## Tabulated elastic constant C11, density and elastic constant C44 for crystals that contain mercury

Each of the 11 crystals that contain mercury in the table has been treated with PBE in the unnamed code, and the elastic constant C11, density and elastic constant C44 given there are the results of these calculations.

| crystal | structure | C11 (GPa) | density (g/cm³) | C44 (GPa) |
|---|---|---|---|---|
| HgTe | P3_221 | 18 | 8.1 | 11.44 |
| CdHg2Te2Se | P3m1 | 59 | 6.8 | 11.51 |
| CdHg2Se3 | P3m1 | 67 | 6.8 | 12.09 |
| Zn3Hg3TeSe3S2 | P31m | 71 | 6.4 | 16.22 |
| GdCdHgPt | F-43m | 98 | 12.7 | 19.44 |
| Zn3HgSe2S2 | P3m1 | 86 | 5.5 | 20.23 |
| In2HgS4 | P-42m | 46 | 4.9 | 21.49 |
| ZnHgSiSe4 | I-4 | 47 | 5.4 | 24.54 |
| Ga2HgSe4 | I-4 | 46 | 5.7 | 25.75 |
| Be2CdHgS4 | P3m1 | 86 | 4.8 | 25.75 |
| Be3HgTe2S2 | R3m | 98 | 5.3 | 28.93 |

Within this set, GdCdHgPt shows the highest density and Be2CdHgS4 the lowest. Broadly speaking, elastic constant C44 and density move in opposite directions: the crystals whose elastic constant C44 is higher mostly show a lower density. Counter to this trend, the elastic constant C44 of GdCdHgPt (19.44 GPa) is higher than that of CdHg2Te2Se (11.51 GPa), and yet the density of GdCdHgPt (12.7 g/cm³) is higher than that of CdHg2Te2Se (6.8 g/cm³). Taken together, the 5 crystals that contain sulfur reach a mean density of 5.4 g/cm³. For the remaining crystals the mean is 7.6 g/cm³. PBE usually gives volumes slightly larger than measured, and so densities slightly too low. It should be kept in mind that calculations like these cannot tell whether all of the crystals can be made. Several exist only on paper.